Below we give the band gap and ionisation energy for 8 films that contain oxygen, as calculated with PBE+D3 in GPAW 26.7.0. We relax all crystal structures with PBE before these calculations.

```
crystal       crystal structure    film  band gap (eV)  ionisation energy (eV)
SiO2(100)                rutile   8.5 Å           4.61                    8.62
In2O3(0001)                R-3c   4.9 Å           1.15                    5.63
ZnBe3O4(010)               Amm2   6.8 Å           0.49                    4.31
ZnSn2O5(001)               Cmcm  15.6 Å           0.62                    6.48
ZnO(001)              rock salt  13.0 Å           0.70                    5.20
Al2O3(0001)                R-3c  17.5 Å           4.79                    6.52
MgO(110)              rock salt   7.5 Å           1.89                    4.63
BeO(100)               P4_2/mnm  11.6 Å           5.74                    6.88
```

The table spans ionisation energy values between 4.31 eV, for ZnBe3O4(010), and 8.62 eV, for SiO2(100). A larger band gap mostly goes with a higher ionisation energy in this set. One exception is MgO(110): its band gap is larger than that of ZnSn2O5(001) (1.89 eV against 0.62 eV), yet its ionisation energy is lower (4.63 eV against 6.48 eV).